Comparison of crystals that contain strontium by calculated minimum direct gap and effective electron mass

For 11 crystals that contain strontium, the minimum direct gap and effective electron mass were calculated with PBEsol using FLEUR, and the results are given in the table. The calculations were carried out on structures that had already been relaxed with PBE. The column of mean atomic masses is given by the formula of each crystal rather than by the calculations.

| crystal | structure | minimum direct gap (eV) | mean atomic mass (u) | electron mass (mₑ) |
|---|---|---|---|---|
| SrBrF | P4/nmm | 4.8 | 62.17 | 0.32 |
| Sr3CdF8 | Pm-3m | 4.7 | 43.94 | 0.58 |
| SrHfO3 | cubic perovskite | 3.9 | 62.82 | 0.47 |
| SrZrO3 | cubic perovskite | 3.5 | 45.37 | 0.50 |
| Sr2MgWO6 | I4/m | 3.0 | 47.94 | 1.18 |
| SrMg2P2 | P-3m1 | 2.1 | 39.64 | 0.38 |
| SrMg2Sb2 | P-3m1 | 1.5 | 75.95 | 0.30 |
| Sr2NF | R-3m | 1.5 | 52.06 | 0.31 |
| SrMg2As2 | P-3m1 | 1.4 | 57.21 | 0.36 |
| Sr4Sb2O | I4/mmm | 1.1 | 87.14 | 0.22 |
| SrMgZnN2 | P2/c | 1.0 | 41.06 | 0.14 |

In most cases, the minimum direct gap is larger where the effective electron mass is larger. The tendency does not hold for Sr2MgWO6 and SrBrF. With an effective electron mass of 1.18 mₑ, Sr2MgWO6 exceeds SrBrF (0.32 mₑ), but its minimum direct gap, 3.0 eV, is smaller than that of SrBrF, 4.8 eV.

In the sequence SrMg2P2 0.38 mₑ, SrMg2As2 0.36 mₑ, SrMg2Sb2 0.30 mₑ, only one element changes, moving down its group, and the effective electron mass decreases throughout. Values of the effective electron mass range from 0.14 mₑ for SrMgZnN2 to 1.18 mₑ for Sr2MgWO6.